Crystals that contain niobium and their calculated density and mean nearest-neighbour distance

Listed below are the density and mean nearest-neighbour distance of 10 crystals that contain niobium. The values were calculated with UPET 0.3.1 at the PET-MAD-S 1.6 level. The mean atomic mass column is determined by the formula of each crystal, not by the calculations.

```
crystal      structure  mean atomic mass (u)  density (g/cm³)  mean nearest-neighbour distance (Å)
K4TaNb3S12         R3m                  50.0             3.52                                 2.51
NbMoC2          P4/mmm                  53.2             8.14                                 2.21
Nb2Mo2Si7Ge       P4mm                  53.9             6.36                                 2.60
Nb3AlC2       P6_3/mmc                  55.0             6.75                                 2.30
K4Ta3NbS12         R3m                  58.8             4.20                                 2.51
HfTa2NbO8         Imm2                  63.4             8.82                                 2.02
HfNb3N4           R-3m                  64.2             9.67                                 2.21
Y2ScNb            Pmm2                  78.9             5.04                                 3.15
NbAs         rock salt                  83.9             7.62                                 2.63
Ta3NbWC5          Imm2                  88.0            13.30                                 2.21
```

As a general tendency, crystals whose mean nearest-neighbour distance is larger have a lower density. An exception is provided by NbAs and K4TaNb3S12: NbAs has the larger mean nearest-neighbour distance (2.63 Å against 2.51 Å), yet its density is higher (7.62 g/cm³ against 3.52 g/cm³). Among the crystals listed, Y2ScNb exhibits the largest mean nearest-neighbour distance, at 3.15 Å, while HfTa2NbO8 exhibits the smallest, at 2.02 Å. It should be kept in mind that such calculations do not show whether every one of these crystals can be made. Some of them exist only on paper.